### Point defects in crystals that contain platinum, with calculated change in volume per atom, density of states near the Fermi level, maximum atomic spin moment and distance to the site's neighbours

For 7 point defects in crystals that contain platinum, the change in volume per atom, density of states near the Fermi level, maximum atomic spin moment and distance to the site's neighbours given here were computed at the PBEsol level using GPAW 26.7.0.

```
crystal,crystal structure,defect,change in volume (%),DOS within 0.4 eV of the Fermi level (states/eV per atom),max. spin moment of an atom (μB),mean distance to neighbours (Å)
Ni2Pt,P-3m1,"25% Ag, −3% biaxial strain in the (0001) plane",5.09,1.174,0.768,2.68
Co3Cu3Pt2,P-4m2,25% Ag,0.44,0.998,1.733,2.58
Fe3Pt,Cu3Au type,12.5% Pb,1.25,1.175,2.572,2.67
Fe5Co4Pt,P4/mmm,25% Ni,-0.02,0.904,2.792,2.59
FeCoNiPt,P2/m,25% Zn,0.42,0.980,2.807,2.60
MnPtSn,half-Heusler,"Zn-doped, cell of 24 atoms",0.39,0.545,3.575,2.65
Cu2AgPt,Pmm2,25% Mn,1.87,0.400,3.582,2.69
```

The changes in volume per atom range from -0.02 % for Fe5Co4Pt with 25% Ni to 5.09 % for Ni2Pt with 25% Ag. A larger distance to the site's neighbours usually goes with a larger change in volume per atom in this table.

Zn-doped MnPtSn and Co3Cu3Pt2 with 25% Ag run counter to this tendency. Zn-doped MnPtSn has the larger distance to the site's neighbours of the two, 2.65 Å against 2.58 Å, but a smaller change in volume per atom, 0.39 % against 0.44 %. Splitting the table by whether the crystals contain cobalt gives mean changes in volume per atom of 0.28 % for those 3 and 2.15 % for the rest.